Here we look at 13 crystals of space group Cm that contain nitrogen. For each one, PBE calculations in Quantum ESPRESSO 7.5 gave the minimum direct gap, effective electron mass and formation energy shown in the table.

\begin{tabular}{lrrr}
\hline
crystal & minimum direct gap (eV) & electron mass (mₑ) & formation energy (eV/atom) \\
\hline
Sc5GaN6 & 1.57 & 0.54 & -1.5424 \\
YSc3Al2N6 & 0.75 & 0.32 & -1.4839 \\
Sc3Al3In2N8 & 1.89 & 0.29 & -1.0493 \\
YSc2AlIn2N6 & 1.83 & 0.31 & -0.9600 \\
Al4GaInN6 & 2.35 & 0.25 & -0.9419 \\
Sc2AlGaIn2N6 & 1.66 & 0.24 & -0.8035 \\
YAlGa4N6 & 2.13 & 0.22 & -0.7479 \\
YSc2In3N6 & 1.51 & 0.20 & -0.7348 \\
AlGa5N6 & 2.08 & 0.19 & -0.6108 \\
Al3Ga3In2N8 & 1.28 & 0.17 & -0.6014 \\
YAlIn2N4 & 0.97 & 0.14 & -0.5780 \\
YGa4InN6 & 1.38 & 0.16 & -0.5211 \\
AlGa3InN5 & 1.24 & 0.15 & -0.5000 \\
\hline
\end{tabular}

The largest effective electron mass in the table belongs to Sc5GaN6 (0.54 mₑ), the smallest to YAlIn2N4 (0.14 mₑ). Compare the formation energy and effective electron mass columns: a higher formation energy tends to go with a smaller effective electron mass. One pair that goes against it is YSc2AlIn2N6 (formation energy -0.9600 eV/atom, effective electron mass 0.31 mₑ) and Sc3Al3In2N8 (formation energy -1.0493 eV/atom, effective electron mass 0.29 mₑ). YSc2AlIn2N6 has the higher formation energy, yet its effective electron mass is larger. The 6 crystals that contain scandium have a mean effective electron mass of 0.32 mₑ, the others one of 0.18 mₑ.